**Mean nearest-neighbour distance and work function for films with (010) faces**

14 films with (010) faces, each with its mean nearest-neighbour distance and work function. The numbers come from my r2SCAN calculations in the unnamed code.

| crystal | crystal structure | film | mean nearest-neighbour distance (Å) | work function (eV) |
|---|---|---|---|---|
| CaSb2(010) | P2_1/m | 4.3 Å | 2.95 | 4.393 |
| Ni2Pd3PtSi3(010) | Amm2 | 21.1 Å | 2.35 | 4.695 |
| NiPdSiGe(010) | Pmn2_1 | 5.7 Å | 2.35 | 4.804 |
| NiAuSn8(010) | C222 | 11.6 Å | 2.69 | 4.214 |
| TiSi2(010) | Immm | 11.9 Å | 2.61 | 4.397 |
| InBi(010) | Immm | 12.4 Å | 3.03 | 4.104 |
| Mg3ZnIn2(010) | P-62m | 14.9 Å | 2.96 | 3.649 |
| Sc3Al2In5N10(010) | – | 8 Å, Al at the surface | 2.11 | 5.022 |
| Sc2Nb2AgAu(010) | Cm | 6.1 Å | 2.72 | 3.614 |
| TiNbSiGe(010) | Cm | 3.6 Å | 2.54 | 3.944 |
| TiIrO4(010) | Cmmm | 6.4 Å | 1.90 | 6.166 |
| TiNiGe2(010) | Pmn2_1 | 11.5 Å | 2.46 | 4.086 |
| NiPtSiGe(010) | P2_1/m | 5.3 Å | 2.30 | 4.787 |
| Al3Ag(010) | P2/c | 11.5 Å | 2.76 | 4.264 |

The mean nearest-neighbour distance and the work function tend to move in opposite directions here. One exception: CaSb2(010) has a larger mean nearest-neighbour distance than TiNbSiGe(010), 2.95 Å against 2.54 Å, but its work function is larger, 4.393 eV against 3.944 eV. I see one more departure in InBi(010) and Sc2Nb2AgAu(010). Although InBi(010) has the larger mean nearest-neighbour distance at 3.03 Å (Sc2Nb2AgAu(010): 2.72 Å), the work function of InBi(010) is larger, at 4.104 eV compared with 3.614 eV for Sc2Nb2AgAu(010). The work function ranges from 3.614 eV for Sc2Nb2AgAu(010) to 6.166 eV for TiIrO4(010).